## The gap between filled and empty levels, defect formation energy, maximum shift of a host atom and maximum atomic spin moment of carbon vacancies in crystals that contain carbon from calculations

This table gives calculated gap between filled and empty levels, defect formation energy, maximum shift of a host atom and maximum atomic spin moment for 7 carbon vacancies in crystals that contain carbon. All values come from r2SCAN calculations that we run in the unnamed code.

| crystal | crystal structure | defect | gap between filled and empty levels (eV) | defect formation energy (eV) | max. shift of a host atom (Å) | max. spin moment of an atom (μB) |
|---|---|---|---|---|---|---|
| Si4SnC5 | I-4m2 | C vacancy (site 1 of 3), cell of 49 atoms | 0.2 | 4.932 | 0.087 | 0.072 |
| SiC | P6_3mc | C vacancy (site 1 of 2), cell of 71 atoms | 0.0 | 4.627 | 0.042 | 0.110 |
| C | P6_3/mmc | C vacancy, cell of 71 atoms | 0.0 | 6.381 | 0.119 | 0.328 |
| CaCN2 | R-3m | C vacancy, cell of 51 atoms | 1.7 | 3.470 | 0.587 | 0.355 |
| Y2CN2O2 | P6_3/mmc | C vacancy, cell of 41 atoms | 1.5 | 3.710 | 0.586 | 0.410 |
| Na2PtC2 | P-3m1 | C vacancy, cell of 29 atoms | 0.4 | 4.085 | 0.287 | 0.674 |
| MnCO3 | R-3c | C vacancy, cell of 39 atoms | 0.0 | 5.134 | 0.469 | 4.268 |

The defect formation energy and the gap between filled and empty levels mostly move in opposite directions: a higher defect formation energy usually comes with a smaller gap between filled and empty levels. The trend breaks for the C vacancy in Si4SnC5 and the C vacancy in SiC. Although the defect formation energy of the C vacancy in Si4SnC5 is higher (4.932 eV, compared with 4.627 eV for the C vacancy in SiC), the gap between filled and empty levels of the C vacancy in Si4SnC5 is larger (0.2 eV, compared with 0.0 eV).

These energies describe neutral defects, with atoms exchanged with the pure elements.